# Crystals that contain magnesium: band gaps

Below are band gaps of 12 crystals that contain magnesium. None of the values is measured. They were computed in VASP 6.6.1 with G0W0@r2SCAN. The geometries are PBEsol-relaxed. The mean atomic mass column needs no calculation. The formula alone fixes it.

| crystal | band gap (eV) | mean atomic mass (u) |
|---|---|---|
| MgO (rock salt) | 7.71 | 20 |
| Ca2MgO3 (Immm) | 6.43 | 25 |
| MgS (wurtzite) | 5.49 | 28 |
| Ca2MgS3 (Immm) | 4.55 | 33 |
| LiMgAs (half-Heusler) | 2.17 | 35 |
| MgZnS2 (P3m1) | 4.21 | 38 |
| Mg3Be2Se4S (I-4m2) | 4.38 | 44 |
| Mg2Zn3CdS6 (P31m) | 3.81 | 46 |
| Li4Mg4BiAs3 (P-43m) | 1.46 | 47 |
| MgZn3Cd2S6 (P31m) | 3.28 | 53 |
| Ca2MgSe3 (Immm) | 4.01 | 57 |
| Li4Mg4Bi3As (P-43m) | 1.40 | 69 |

No crystal here exceeds MgO in band gap, at 7.71 eV. None falls below Li4Mg4Bi3As, at 1.40 eV. The trend is negative. A larger band gap usually comes with a lower mean atomic mass. Ca2MgSe3 goes against this trend. Its band gap is larger than that of LiMgAs, 4.01 eV against 2.17 eV. Yet its mean atomic mass is higher, 57 u against 35 u. One element steps down its group in the series Ca2MgO3 6.43 eV, Ca2MgS3 4.55 eV, Ca2MgSe3 4.01 eV. Each step lowers the band gap.